Table of distance to the site's neighbours and gap between filled and empty levels for 6 point defects in crystals that contain nitrogen. The calculations were done in the unnamed code with rVV10.

```
crystal  crystal structure                      defect  mean distance to neighbours (Å)  gap between filled and empty levels (eV)
AlB5N6                  Cm  Se-doped, cell of 36 atoms                             2.00                                      0.84
BN                P6_3/mmc  Pb-doped, cell of 48 atoms                             2.26                                      0.00
AgNO2                 Imm2  Si-doped, cell of 32 atoms                             1.61                                      0.00
AlB6N7                  R3   C-doped, cell of 56 atoms                             1.49                                      1.09
PdN2O6              P2_1/c  Si-doped, cell of 36 atoms                             1.58                                      0.22
HgCN2               P2_1/c  Zn-doped, cell of 32 atoms                             2.01                                      1.69
```

Pb-doped BN comes out with the largest distance to the site's neighbours, 2.26 Å. The smallest distance to the site's neighbours belongs to C-doped AlB6N7, at 1.49 Å. Sorting by gap between filled and empty levels leaves the distance to the site's neighbours column without any clear trend.